Using VASP with r2SCAN+rVV10, we computed minimum direct gaps for 15 crystals that contain tin. The values follow. The geometries come from an earlier r2SCAN relaxation. Unlike the other columns, the mean atomic mass follows from the formula alone.

| crystal | minimum direct gap (eV) | mean atomic mass (u) |
|---|---|---|
| Sn2SeS (P4/nmm) | 0.8 | 87.1 |
| Ca2ZrSnO6 (Fm-3m) | 4.4 | 38.6 |
| Si2GeSnO8 (P3) | 4.1 | 31.3 |
| Ca2SnPbO6 (Fm-3m) | 0.8 | 50.2 |
| GeSnSeS (R3m) | 0.4 | 75.6 |
| ZrSn2Pb3O9 (Cmmm) | 3.1 | 72.9 |
| Ge3SnTe4 (C2/m) | 0.2 | 105.9 |
| SiGeSnO6 (P2) | 3.6 | 35.0 |
| Sn2SeO3 (R-3m) | 2.1 | 60.7 |
| Hf3SnPb2O9 (P4/mmm) | 2.5 | 80.8 |
| ZnHgSnTe3 (Cm) | 1.2 | 127.9 |
| SnSiO4 (Cmmm) | 2.9 | 35.1 |
| HfSnS4 (I-4) | 2.1 | 70.9 |
| ZrHf2SnO8 (I-42m) | 4.5 | 57.9 |
| SnPb2Se3 (Immm) | 0.2 | 128.3 |

Mean minimum direct gap: 3.1 eV for the 9 crystals that contain oxygen, 0.8 eV for the others. Where the minimum direct gap is larger, the mean atomic mass is usually lower. This does not hold for Hf3SnPb2O9 and Ca2SnPbO6. Although Hf3SnPb2O9 has the larger minimum direct gap (2.5 eV against 0.8 eV), its mean atomic mass of 80.8 u is higher than the 50.2 u of Ca2SnPbO6. In a further exception, the minimum direct gap of ZnHgSnTe3 is larger than that of GeSnSeS, 1.2 eV against 0.4 eV, while its mean atomic mass is higher, 127.9 u against 75.6 u.